### Computed mean nearest-neighbour distance, longitudinal speed of sound, Young's modulus and Debye temperature of selected crystals that contain cadmium

This file covers 10 crystals that contain cadmium. Their mean nearest-neighbour distance, longitudinal speed of sound, Young's modulus and Debye temperature are results of calculations with PBE in VASP, not measured values.

```
crystal      structure  mean nearest-neighbour distance (Å)  longitudinal speed of sound (km/s)  Young's modulus (GPa)  elastic Debye temperature (K)
CaCdF4            Pmmn                                2.381                               5.338                  86.66                         371.35
Zn3CdTe2SeS       Pmm2                                2.520                               3.865                  56.65                         226.99
Zn5CdSe2S4        P3m1                                2.388                               4.670                  71.27                         290.72
ZnCdTe2          I-42d                                2.728                               3.378                  45.42                         184.96
ZnCd3Te2Se2       P3m1                                2.689                               3.288                  36.72                         168.56
Cd2HgTe3          Imm2                                2.869                               2.902                  34.07                         145.26
Li6CdCl8         Fm-3m                                2.616                               4.333                  39.14                         306.42
Cd2SnO4         spinel                                2.103                               5.081                  97.06                         317.25
ZnCdTe2         Pmc2_1                                2.725                               3.346                  43.92                         181.75
Ga2CdSe4           I-4                                2.489                               3.367                  46.65                         212.80
```

Values of the mean nearest-neighbour distance lie between 2.103 Å, for Cd2SnO4, and 2.869 Å, for Cd2HgTe3. Crystals with a higher Young's modulus tend to have a smaller mean nearest-neighbour distance, although the relation is not strict. ZnCdTe2 (I-42d) and ZnCd3Te2Se2 run against the tendency: with a Young's modulus of 45.42 GPa against 36.72 GPa, ZnCdTe2 (I-42d) has the higher Young's modulus, whereas its mean nearest-neighbour distance, 2.728 Å against 2.689 Å, is larger.